**Calculated maximum zone-centre phonon frequency without LO shift, mean nearest-neighbour distance and density of crystals that contain sulfur**

This table collects calculated maximum zone-centre phonon frequency without LO shift, mean nearest-neighbour distance and density for 16 crystals that contain sulfur. The calculations were carried out in SIESTA 5.4.2 with LDA.

| crystal | structure | max. phonon at Γ, no LO shift (cm⁻¹) | mean nearest-neighbour distance (Å) | density (g/cm³) |
|---|---|---|---|---|
| Li2AuAsS4 | P-42m | 424.2 | 2.293 | 4.34 |
| TaNb3S8 | R3m | 393.0 | 2.444 | 5.48 |
| Ba2ZrS4 | I4/mmm | 390.1 | 2.637 | 4.42 |
| TaS2 | CdI2 type | 381.4 | 2.442 | 7.71 |
| AgGaS2 | I-42d | 367.4 | 2.334 | 4.86 |
| Cu2ZnSnS4 | I-4 | 352.0 | 2.282 | 4.80 |
| GaInS2 | R3m | 335.4 | 2.428 | 4.55 |
| ZrHfSe2S2 | P-3m1 | 332.6 | 2.589 | 6.14 |
| ZrSnS4 | P2/m | 331.5 | 2.546 | 4.42 |
| In2SeS | P3m1 | 284.5 | 2.582 | 5.32 |
| Cd2PbSeS2 | P3m1 | 275.8 | 2.587 | 5.73 |
| In4Se3S | P3m1 | 271.7 | 2.612 | 5.47 |
| NaAuS | P6_3/mmc | 189.3 | 2.648 | 7.16 |
| Pb8Se7S | Pmmm | 186.1 | 3.012 | 8.37 |
| HgS | rock salt | 173.0 | 2.705 | 9.76 |
| InS | rock salt | 147.6 | 2.775 | 5.71 |

There is a general tendency for the maximum zone-centre phonon frequency without LO shift to be lower where the mean nearest-neighbour distance is larger. One exception concerns Ba2ZrS4 and ZrSnS4. The mean nearest-neighbour distance is larger for Ba2ZrS4 (2.637 Å) than for ZrSnS4 (2.546 Å), while the maximum zone-centre phonon frequency without LO shift of Ba2ZrS4, at 390.1 cm⁻¹, is higher than that of ZrSnS4, at 331.5 cm⁻¹. The calculations say nothing about whether all these crystals can be made, and a number of them exist only on paper.